Table of density, volume per atom and band gap for crystals of three elements

For 12 crystals of three elements, I calculated the density, volume per atom and band gap with LDA in Quantum ESPRESSO. The results are in the table below.

```
crystal           density (g/cm³)  volume per atom (Å³)  band gap (eV)
Mo2TeS3 (P3m1)              6.205                 18.54           0.24
Ga3AlN4 (Pm-3m)             6.796                  8.92           0.84
AlCuPt2 (P4/mmm)           15.038                 13.27           0.00
MgGeN2 (Pna2_1)             4.515                 11.49           2.99
RuMoN2 (P4/mmm)             9.735                  9.60           0.00
Si2GeN4 (Pm)                4.040                 10.85           3.81
Zr2HfN3 (P-3m1)             9.752                 11.44           0.00
FePb2I6 (Fm-3m)             7.514                 30.24           0.00
LiBS2 (I-42d)               2.419                 14.05           2.05
HfWB2 (Amm2)               14.456                 11.03           0.00
HfMoSi (P3m1)               9.883                 16.94           0.00
LiSi2N3 (Cmc2_1)            3.067                  9.49           4.97
```

The band gap and the density tend to move in opposite directions: crystals with a larger band gap mostly show a lower density. For Si2GeN4 and LiBS2 the tendency is reversed. The band gap is 3.81 eV for Si2GeN4 and 2.05 eV for LiBS2, while the density is 4.040 g/cm³ and 2.419 g/cm³, so that the density of Si2GeN4 is higher despite its larger band gap.